Below are the density, minimum optical phonon frequency, volume per atom and maximum zone-centre phonon frequency without LO shift of 9 crystals of space group P4/mmm, each obtained from a SevenNet-l3i5 calculation in SevenNet.

| crystal | density (g/cm³) | min. optical phonon at Γ (cm⁻¹) | volume per atom (Å³) | max. phonon at Γ, no LO shift (cm⁻¹) |
|---|---|---|---|---|
| Ba2TiTaO6 | 7.24 | 89 | 13.75 | 552.2 |
| La2MgTiO6 | 6.05 | -115 | 12.23 | 699.1 |
| IrRu | 17.04 | 111 | 14.29 | 166.1 |
| NaSb | 4.55 | 88 | 26.43 | 142.3 |
| Mg4Te2SeS | 4.14 | -102 | 23.22 | 272.1 |
| Ba2RuPbO6 | 7.47 | -98 | 15.09 | 606.6 |
| CaW2PbS6 | 6.19 | -120 | 21.67 | 486.6 |
| Na4H3F | 1.70 | 93 | 13.91 | 940.3 |
| TiMnPb2O6 | 8.30 | -107 | 12.26 | 646.9 |

Of all entries, Na4H3F shows the highest maximum zone-centre phonon frequency without LO shift (940.3 cm⁻¹) and NaSb the lowest maximum zone-centre phonon frequency without LO shift (142.3 cm⁻¹). Where the maximum zone-centre phonon frequency without LO shift is higher, the volume per atom is usually smaller.

CaW2PbS6 has a higher maximum zone-centre phonon frequency without LO shift than IrRu (486.6 cm⁻¹ against 166.1 cm⁻¹). Its volume per atom is nevertheless larger: 21.67 Å³ against 14.29 Å³. Of the listed crystals, 4 contain oxygen. Their mean maximum zone-centre phonon frequency without LO shift is 626.2 cm⁻¹, against 401.5 cm⁻¹ for the remainder.

Where the phonon table gives a negative frequency, the frequency is imaginary, and the structure is not stable in the form computed.